For 13 crystals that contain oxygen, the table gives the net spin moment per atom, degree of spin polarisation near the Fermi level and density of states near the Fermi level as calculated in SIESTA at the vdW-DF-C09 level.

```
crystal           structure  net moment per atom (μB)  degree of spin polarisation (%)  DOS within 0.2 eV of the Fermi level (states/eV per atom)
VMnB2O6                 R-3                       0.6                           100.00                                                       0.43
VBrClO                 Imm2                       0.2                            99.88                                                       0.44
NbMnO4                I-4m2                       0.6                            68.43                                                       0.21
VWO4                  P-6m2                       0.1                            51.38                                                       0.35
CaIr2O6               P-31m                       0.2                            45.08                                                       0.80
FeNi2O3               P-3m1                       1.1                            36.82                                                       1.03
FePbCO2              P4/mmm                       0.3                            35.82                                                       0.41
CaRh2O6               P-31m                       0.2                            33.08                                                       0.87
SrFeO3     cubic perovskite                       0.7                            29.44                                                       0.22
SrTiO2                  R3m                       0.2                            15.93                                                       0.61
CdNiO4                 Amm2                       0.0                            10.95                                                       0.50
Ba2ZrRuO6            P4/mmm                       0.0                             3.35                                                       0.47
NbMoO5                 Amm2                       0.0                             1.39                                                       0.34
```

The degree of spin polarisation near the Fermi level does not follow the density of states near the Fermi level in any clear way here. The density of states near the Fermi level ranges from 0.21 states/eV per atom for NbMnO4 to 1.03 states/eV per atom for FeNi2O3.